### Outward shift of the neighbours and maximum shift of a host atom across a set of point defects in crystals that contain germanium

Using PBE calculations run in the unnamed code, the outward shift of the neighbours and maximum shift of a host atom were determined for 16 point defects in crystals that contain germanium. The results are shown below.

| crystal | crystal structure | defect | mean outward shift of neighbours (Å) | max. shift of a host atom (Å) |
|---|---|---|---|---|
| Si2Ge13Sn | P3m1 | Sn vacancy, cell of 63 atoms | -0.534 | 0.6 |
| SiGe11 | P3m1 | Ge vacancy (site 5 of 11), cell of 47 atoms | -0.284 | 0.3 |
| Si2GeSnO8 | Cmmm | O vacancy (next to 1 O, 2 Si and 1 Sn), cell of 23 atoms | -0.224 | 0.8 |
| Ga3Ge2 | R-3m | Ga vacancy (next to 6 Ga and 6 Ge), cell of 34 atoms | -0.103 | 0.2 |
| CaGe2O5 | P-1 | O vacancy (site 5 of 5), cell of 31 atoms | -0.094 | 0.3 |
| Si3Ge3N8 | Cc | Si-on-Ge antisite (site 2 of 3), cell of 28 atoms | -0.085 | 0.1 |
| Ge5SnN8 | Pm | N vacancy (site 4 of 8), cell of 27 atoms | -0.066 | 0.1 |
| Ti3WSi3Ge | Pm | Si vacancy (next to 4 Ge, 2 Si, 4 Ti and 2 W), cell of 31 atoms | -0.059 | 0.2 |
| Ru2SiGe | P2_1 | Si vacancy, cell of 31 atoms | -0.035 | 0.1 |
| Zn2GeSnN4 | Pc | N vacancy (site 1 of 4), cell of 31 atoms | 0.035 | 0.2 |
| SiGe3 | R-3m | Ge-on-Si antisite, +1% biaxial strain in the (0001) plane, cell of 32 atoms | 0.039 | 0.0 |
| Si2GeSn | P-4m2 | Ge-on-Si antisite, cell of 32 atoms | 0.043 | 0.0 |
| Si3GeO8 | P2/m | Ge-on-Si antisite (site 2 of 2), cell of 72 atoms | 0.077 | 0.1 |
| SiGe4Sn | P3m1 | Sn-on-Si antisite, cell of 54 atoms | 0.178 | 0.2 |
| TlGeI3 | Cmcm | I vacancy (site 2 of 2), cell of 29 atoms | 0.296 | 0.4 |
| CdCu2GeTe4 | C2 | Te vacancy (site 1 of 2), +0.75% biaxial strain in the (110) plane, cell of 31 atoms | 0.380 | 0.7 |

The outward shift of the neighbours ranges from -0.534 Å for the Sn vacancy in Si2Ge13Sn to 0.380 Å for the Te vacancy in CdCu2GeTe4. Within this set, the maximum shift of a host atom of a crystal gives little indication of its outward shift of the neighbours.